### Table of band gap, lattice parameter a and refractive index for crystals of space group F-43m that contain oxygen

For 8 crystals of space group F-43m that contain oxygen, the band gap, lattice parameter a and refractive index were calculated with PBEsol using VASP. The values are given below. Band gaps calculated with PBEsol are usually smaller than measured ones. Whether each of these crystals can be made is not settled by calculations like these, and some exist only on paper.

| crystal | band gap (eV) | a (Å) | long-wavelength refractive index |
|---|---|---|---|
| TaPbSbO6 | 2.8 | 7.895 | 2.335 |
| BaSrZrHfO6 | 3.4 | 8.289 | 2.164 |
| BaCaMgTeO6 | 2.4 | 7.960 | 1.979 |
| Mg4ZrSnO8 | 2.6 | 8.604 | 1.940 |
| MgZnAl4O8 | 4.4 | 8.102 | 1.809 |
| HfTiO4 | 4.1 | 8.638 | 1.646 |
| TiSnO4 | 3.9 | 8.607 | 1.608 |
| CsLiMoO4 | 4.4 | 8.410 | 1.604 |

Refractive index and lattice parameter a run roughly against each other: the crystals with a higher refractive index mostly have a smaller lattice parameter a. Exceptions exist, such as HfTiO4 compared with CsLiMoO4. The refractive index of HfTiO4 (1.646) is higher than that of CsLiMoO4 (1.604), but its lattice parameter a (8.638 Å) is larger than 8.410 Å. The smallest lattice parameter a is obtained for TaPbSbO6 (7.895 Å) and the largest lattice parameter a for HfTiO4 (8.638 Å).